In this exercise we look at 14 crystals of two elements. For each one, the elastic constant C44 and band gap were calculated with rVV10, using the unnamed plane-wave code.

| crystal | structure | C44 (GPa) | band gap (eV) |
|---|---|---|---|
| TiCu | NiAs type | 34.0 | 0.00 |
| Ta5Te2 | I4/mmm | 9.6 | 0.00 |
| TaSe2 | P6_3/mmc | 7.0 | 0.00 |
| ReTe2 | P6_3/mmc | 14.6 | 0.00 |
| ThN | rock salt | 75.0 | 0.00 |
| TiN | rock salt | 159.2 | 0.00 |
| SbTe | P-3m1 | 30.6 | 0.00 |
| NiSe2 | P6_3mc | 4.6 | 0.00 |
| SnO | P4/nmm | 23.6 | 0.38 |
| NiO2 | P6_3mc | 11.0 | 0.75 |
| MoSe2 | P6_3/mmc | 13.7 | 0.79 |
| MoSe2 | R3m | 14.3 | 0.80 |
| WO2 | P6_3/mmc | 12.1 | 0.99 |
| GeO | P4/nmm | 21.5 | 1.18 |

There is no obvious tendency linking band gap and elastic constant C44 among these crystals.